## Computed outward shift of the neighbours and maximum atomic spin moment of point defects in crystals that contain oxygen

Below are the outward shift of the neighbours and maximum atomic spin moment of 12 point defects in crystals that contain oxygen. None of these numbers are measured. They come from PBE calculations done in VASP.

| crystal | crystal structure | defect | mean outward shift of neighbours (Å) | max. spin moment of an atom (μB) |
|---|---|---|---|---|
| LiNbMnO4 | P4_322 | Li-on-Mn antisite, cell of 28 atoms | 0.03 | 4.4 |
| Cr2FeO4 | spinel | Fe vacancy, cell of 27 atoms | 0.10 | 3.6 |
| Ni2SiO4 | spinel | Si vacancy, cell of 27 atoms | 0.37 | 1.5 |
| Sr2NbRuO6 | I4/m | Sr vacancy, cell of 29 atoms | 0.04 | 1.2 |
| ZrHfO4 | P-4m2 | Zr vacancy, cell of 23 atoms | 0.10 | 0.6 |
| CsAlO2 | Fd-3m | Al vacancy, cell of 31 atoms | 0.25 | 0.5 |
| NbBO4 | I4_1/amd | Nb vacancy, cell of 35 atoms | 0.10 | 0.5 |
| MgZnGe2O6 | Pmc2_1 | Zn vacancy, cell of 39 atoms | 0.13 | 0.3 |
| MgScGaO4 | R3m | Mg-on-Ga antisite, cell of 28 atoms | 0.06 | 0.2 |
| Mg3ZnO4 | R-3m | Mg vacancy (site 2 of 2), cell of 31 atoms | 0.11 | 0.2 |
| Sr3P2O8 | R-3m | Sr vacancy (10-fold site), cell of 51 atoms | 0.11 | 0.2 |
| BaTiO3 | R3m | Ba vacancy, −1.6% biaxial strain in the (0001) plane, cell of 34 atoms | 0.03 | 0.1 |

The maximum atomic spin moment does not say much about the outward shift of the neighbours here. The two do not follow any clear pattern.